## Calculated surface energy, mean nearest-neighbour distance and ionisation energy of films that contain silicon

The table lists the calculated surface energy, mean nearest-neighbour distance and ionisation energy of 8 films that contain silicon. All values were obtained with PBEsol in VASP 6.6.1.

```
crystal	crystal structure	film	surface energy (J/m²)	mean nearest-neighbour distance (Å)	ionisation energy (eV)
ZrPtSi(110)	half-Heusler	10.7 Å	2.185	2.548	3.895
TaPtSi2(100)	Pmn2_1	7.0 Å	1.946	2.450	4.645
SiGeO4(010)	Cmmm	6.1 Å	0.923	1.778	8.011
Si2CN4(100)	Aea2	5.5 Å	1.342	1.465	6.467
SrCaSi(001)	Pnma	4.5 Å	0.543	2.944	2.109
Ga2SiGeO7(010)	Cm	4.1 Å	1.424	1.756	6.405
Sr2Si(110)	Pnma	8.6 Å	0.647	3.077	2.516
BeSiAs2(110)	I-42d	7.5 Å	0.999	2.251	5.196
```

The ionisation energy is highest for SiGeO4(010) (8.011 eV) and lowest for SrCaSi(001) (2.109 eV). In general, a higher ionisation energy is accompanied by a smaller mean nearest-neighbour distance. One deviation from the trend is found when SiGeO4(010) is compared with Si2CN4(100): with a higher ionisation energy (8.011 eV against 6.467 eV), SiGeO4(010) nevertheless has a mean nearest-neighbour distance that is larger (1.778 Å against 1.465 Å).